Crystals that contain chromium: calculated degree of spin polarisation near the Fermi level, maximum atomic spin moment and density of states near the Fermi level

Covered here: 8 crystals that contain chromium, each with its degree of spin polarisation near the Fermi level, maximum atomic spin moment and density of states near the Fermi level as calculated by LDA in GPAW.

| crystal | structure | degree of spin polarisation (%) | max. spin moment of an atom (μB) | DOS within 0.2 eV of the Fermi level (states/eV per atom) |
|---|---|---|---|---|
| Sr2CrMoO6 | P4/mmm | 39.26 | 2.0 | 0.40 |
| TaNbCrC3 | I4mm | 23.75 | 1.5 | 0.52 |
| MnCrGa2 | Heusler | 53.32 | 2.0 | 0.74 |
| TiCrCN | P4/mmm | 44.25 | 1.5 | 0.78 |
| CrN | rock salt | 16.11 | 1.3 | 0.84 |
| CrNiAs | P-62m | 16.99 | 1.3 | 0.93 |
| Cr2AlBi | P2_1 | 30.93 | 1.0 | 1.05 |
| CrNi5 | Cmmm | 12.81 | 0.6 | 1.41 |

As a rule, though not always, the entries with a higher density of states near the Fermi level show a smaller maximum atomic spin moment. MnCrGa2 and TaNbCrC3 run against this tendency: MnCrGa2 has the higher density of states near the Fermi level of the two (0.74 states/eV per atom against 0.52 states/eV per atom), yet its maximum atomic spin moment is larger (2.0 μB against 1.5 μB).